# Surface energy and density of states near the Fermi level for films with (110) faces

Listed are 17 films with (110) faces with their surface energy and density of states near the Fermi level, all computed at the PBEsol level in GPAW 26.7.0.

```
crystal        crystal structure    film  surface energy (J/m²)  DOS within 0.2 eV of the Fermi level (states/eV per atom)
MgTi(110)              CsCl type   9.4 Å                   1.09                                                       1.39
MnNi2Sn(110)             Heusler   8.4 Å                   1.50                                                       0.63
TaWMo(110)                  I4mm   6.7 Å                   3.36                                                       1.00
Zr2ZnPd(110)              P4/mmm   7.1 Å                   1.80                                                       1.27
CoNiSi2(110)                Pmm2   6.5 Å                   1.50                                                       0.60
Li2ZnGe(110)               F-43m   8.6 Å                   0.73                                                       0.10
AlCu(110)                 P4/mmm  15.8 Å                   1.25                                                       0.30
LiInCuAu(110)              F-43m   4.4 Å                   0.87                                                       0.54
Al4CuPt(110)                Cmme   8.9 Å                   1.30                                                       0.40
LiPd2Bi(110)             Heusler   9.1 Å                   0.69                                                       0.46
PdRh(110)                 P4/mmm   5.8 Å                   2.25                                                       1.94
MnPtSb(110)         half-Heusler  10.9 Å                   1.24                                                       0.37
GaFe2Co3(110)             P4/mmm   8.0 Å                   2.27                                                       0.62
HfTiC2(110)               P4/mmm  11.2 Å                   1.82                                                       0.19
Ca(110)                      fcc   5.8 Å                   0.59                                                       1.62
CrB4(110)                   Immm   9.7 Å                   2.66                                                       0.32
RhPb(110)              CsCl type   7.0 Å                   0.51                                                       0.72
```

Knowing the density of states near the Fermi level says little here about the surface energy. Crystals that contain lithium (3 in the table) average 0.76 J/m² in surface energy, the remaining ones 1.65 J/m². The highest surface energy belongs to TaWMo(110) (3.36 J/m²), the lowest surface energy to RhPb(110) (0.51 J/m²).